# Calculated density and volume per atom for crystals that contain iridium

The density and volume per atom shown here were calculated for 17 crystals that contain iridium with Quantum ESPRESSO 7.5 at the PBEsol level.

```
crystal     structure  density (g/cm³)  volume per atom (Å³)
SrCd4Ir          Pmma            8.782                22.990
IrSbS          Pca2_1           10.495                18.251
IrCS4          P2_1/c            5.241                17.557
AuIr        CsCl type           20.871                15.482
Ti4Pd3Ir       P4/mmm            9.637                15.141
HfAlIrRu        F-43m           13.774                15.033
PtIr        CsCl type           21.703                14.816
ScIr3      Cu3Au type           17.466                14.775
Al8Cu3Ir           C2            5.635                14.703
Pt5Ir4         I4/mmm           22.116                14.552
Pt3Ir5Si4        P3m1           15.953                14.388
Al2RhIr          P3m1           10.118                14.323
CoIr2Si6        P-3m1            7.883                14.321
MgAlIr2       Heusler           13.094                13.814
NaSr3IrO6        R-3c            6.277                13.807
AlRhIr           P3m1           13.009                13.705
Sc3IrC4          Immm            6.841                11.382
```

The table shows no clear relation between density and volume per atom. To obtain density in g/cm³, divide the mean atomic mass (in u) by the volume per atom (in Å³) and multiply by 1.6605. The volume per atom ranges from 11.382 Å³ for Sc3IrC4 to 22.990 Å³ for SrCd4Ir.